Density, formation energy and mean nearest-neighbour distance of crystals that contain barium

The density, formation energy and mean nearest-neighbour distance of 10 crystals that contain barium are listed in the table below. All values were calculated at the PET-OMat-S+D3(BJ) level with UPET.

| crystal | structure | density (g/cm³) | formation energy (eV/atom) | mean nearest-neighbour distance (Å) |
|---|---|---|---|---|
| Ba3BiN | P6_3/mmc | 6.2 | -0.847 | 2.9255 |
| Ba3Zn2As4 | C2/m | 5.6 | -0.837 | 2.7980 |
| BaMg2Sb2 | P-3m1 | 4.5 | -0.737 | 3.0019 |
| BaSbBr | Fdd2 | 4.9 | -1.083 | 3.1070 |
| BaBeS2 | P3m1 | 3.5 | -1.045 | 2.3256 |
| Ba6Bi2PN | P-6m2 | 5.7 | -0.828 | 3.0285 |
| Ba2S3 | I4_1md | 4.3 | -1.790 | 2.6931 |
| BaSrS3 | I4_1md | 3.9 | -1.759 | 2.6635 |
| BaMg2As2 | P-3m1 | 4.2 | -0.929 | 2.8187 |
| BaSr3S6 | Imm2 | 3.8 | -1.772 | 2.6284 |

Among the crystals considered, BaSbBr has the largest mean nearest-neighbour distance, at 3.1070 Å, while the smallest mean nearest-neighbour distance, 2.3256 Å, is obtained for BaBeS2. In most cases, the mean nearest-neighbour distance is larger where the density is higher. A deviation is observed for Ba3BiN compared with BaSbBr. Its density is higher (6.2 g/cm³ against 4.9 g/cm³), but its mean nearest-neighbour distance (2.9255 Å) is smaller than that of BaSbBr (3.1070 Å). Likewise, Ba3Zn2As4 has a higher density than BaMg2Sb2 (5.6 g/cm³ and 4.5 g/cm³, respectively), yet the mean nearest-neighbour distance of Ba3Zn2As4 is smaller (2.7980 Å compared with 3.0019 Å).